**Calculated band gaps of crystals that contain silicon**

Calculations with mBJ in VASP 6.6.1 gave the band gaps of 8 crystals that contain silicon, which are listed here. Structural relaxation preceded these calculations and was carried out with PBEsol. No calculation is involved in the mean atomic mass, which is determined by the formula.

<table>
<tr><th>crystal</th><th>band gap (eV)</th><th>mean atomic mass (u)</th></tr>
<tr><td>SiGe (R-3m)</td><td>1.0</td><td>50.36</td></tr>
<tr><td>SiGeSnPbO8 (P2)</td><td>2.2</td><td>46.22</td></tr>
<tr><td>HfSi2GeO8 (Pm)</td><td>3.7</td><td>36.27</td></tr>
<tr><td>Ge2SiN4 (Cc)</td><td>3.7</td><td>32.77</td></tr>
<tr><td>Mg2Zn2SiSnO8 (Imm2)</td><td>3.7</td><td>32.44</td></tr>
<tr><td>Y2Si2O7 (P2_1/m)</td><td>7.3</td><td>31.45</td></tr>
<tr><td>TiSiO4 (P2_1/c)</td><td>2.7</td><td>23.32</td></tr>
<tr><td>SiO2 (Pna2_1)</td><td>8.7</td><td>20.03</td></tr>
</table>

Across the table, the mean atomic mass generally falls as the band gap rises. The tendency does not hold for HfSi2GeO8 and TiSiO4. The band gap of HfSi2GeO8 is larger, 3.7 eV against 2.7 eV, but its mean atomic mass, 36.27 u, is higher than that of TiSiO4, 23.32 u. The 4 crystals that contain germanium have a mean band gap of 2.7 eV, the others one of 5.6 eV.